### Crystals of space group P4/mmm: formation energy, volume per atom and minimum optical phonon frequency

The table below gives the formation energy, volume per atom and minimum optical phonon frequency of 7 crystals of space group P4/mmm, which I calculated with LDA in VASP 6.6.1.

```
crystal	formation energy (eV/atom)	volume per atom (Å³)	min. optical phonon at Γ (cm⁻¹)
Mg3ZnS4	-1.350	16.53	32.1
TaAlRu2	-0.636	14.16	139.4
AlPb2BiO6	-1.728	12.69	-100.4
TaCo2Ir	-0.455	12.47	127.7
NbCo2Ir	-0.395	12.43	150.7
NbAlPb2O6	-2.529	11.86	-84.6
ZnNiCu2	-0.145	11.05	172.3
```

At the top end of minimum optical phonon frequency is ZnNiCu2 with 172.3 cm⁻¹. At the bottom end is AlPb2BiO6 with -100.4 cm⁻¹. On the whole, the formation energy rises with the minimum optical phonon frequency, though not for every pair. TaAlRu2 and TaCo2Ir go against this: TaAlRu2 has the higher minimum optical phonon frequency of the two (139.4 cm⁻¹ against 127.7 cm⁻¹), yet its formation energy is lower (-0.636 eV/atom against -0.455 eV/atom). I find a mean minimum optical phonon frequency of -15.2 cm⁻¹ for the 3 crystals that contain aluminium and of 120.7 cm⁻¹ for the remainder. A negative frequency in the table below is an imaginary one, and it shows that the structure is not stable in this arrangement.